Calculations with PET-OMat-S in UPET gave longitudinal speed of sound, minimum optical phonon frequency, elastic constant C13 and mean nearest-neighbour distance for 11 crystals of space group P4/mmm. The results are listed below.

\begin{tabular}{lrrrr}
\hline
crystal & longitudinal speed of sound (km/s) & min. optical phonon at Γ (cm⁻¹) & C13 (GPa) & mean nearest-neighbour distance (Å) \\
\hline
Ca2SnPI3 & 3.598 & -189.3 & 14.0 & 3.0940 \\
AlPbAsSe & 3.771 & -112.2 & 25.2 & 2.8578 \\
NaVSO2 & 8.047 & -396.0 & 32.6 & 2.1452 \\
NiHg2 & 2.983 & 51.3 & 56.9 & 2.7139 \\
Co2NiRh & 5.076 & 131.8 & 81.0 & 2.5082 \\
YScN2 & 8.228 & -116.5 & 87.0 & 2.3594 \\
CoNiSn2 & 3.536 & 54.7 & 97.4 & 2.7440 \\
HgPd & 3.320 & 112.8 & 101.3 & 2.8935 \\
Mn2Co2N & 5.600 & 114.5 & 102.6 & 2.0193 \\
NiAg2Ru & 4.221 & 85.4 & 108.1 & 2.6868 \\
ZnFeCo2 & 5.593 & 179.1 & 137.7 & 2.4509 \\
\hline
\end{tabular}

Where the minimum optical phonon frequency is higher, the elastic constant C13 is mostly higher too. Compare Co2NiRh and NiAg2Ru. For Co2NiRh, the minimum optical phonon frequency is 131.8 cm⁻¹, for NiAg2Ru it is 85.4 cm⁻¹. So the minimum optical phonon frequency of Co2NiRh is higher. But the elastic constant C13 of Co2NiRh, 81.0 GPa, is lower than that of NiAg2Ru, 108.1 GPa.

NiHg2 and YScN2 likewise do not follow the tendency. For NiHg2, the minimum optical phonon frequency is 51.3 cm⁻¹. For YScN2, it is -116.5 cm⁻¹. The elastic constant C13 is 56.9 GPa for NiHg2 and 87.0 GPa for YScN2. So NiHg2 has the higher minimum optical phonon frequency, but its elastic constant C13 is lower. The crystals that contain cobalt number 4. Their elastic constant C13 is 104.7 GPa on average, against 60.7 GPa for the others. The elastic constant C13 is highest for ZnFeCo2 (137.7 GPa) and lowest for Ca2SnPI3 (14.0 GPa). Phonon frequencies follow. By convention, imaginary frequencies appear with a negative sign. A structure with an imaginary frequency is not stable in this form.